# Computed density of states near the Fermi level and volume per atom for crystals of two elements

Listed here are 20 crystals of two elements with their density of states near the Fermi level and volume per atom, calculated with SCAN in VASP 6.6.1.

```
crystal             DOS within 0.2 eV of the Fermi level (states/eV per atom)  volume per atom (Å³)
NbSi2 (I4/mmm)                                                          0.288                  14.7
ScSb (rock salt)                                                        0.157                  25.2
TaC (P6_3/mmc)                                                          0.393                  12.9
CuRh2 (I4/mmm)                                                          1.275                  12.9
CuAu2 (I4/mmm)                                                          0.243                  15.2
TiCu (P4/nmm)                                                           0.561                  13.9
CuAg2 (I4/mmm)                                                          0.273                  15.2
HfOs (CsCl type)                                                        0.149                  16.6
AlIn (CsCl type)                                                        0.430                  21.1
WC (WC type)                                                            0.137                  10.3
YCu (CsCl type)                                                         0.541                  20.5
LiAl (Fd-3m)                                                            0.119                  15.8
Li3Ag2 (P4/mmm)                                                         0.295                  15.9
ReW4 (R-3m)                                                             0.582                  15.3
Nb3Ge (Cu3Au type)                                                      0.858                  17.2
MgPd3 (Cu3Au type)                                                      0.887                  15.0
NbPt2 (I4/mmm)                                                          0.424                  16.0
Pt3Ge (Cu3Au type)                                                      0.370                  14.7
CoSi (CsCl type)                                                        0.321                  10.4
NiN (zinc blende)                                                       0.868                   9.8
```

The volume per atom and the density of states near the Fermi level show no clear relation in this table. The density of states near the Fermi level is highest for CuRh2 and lowest for LiAl.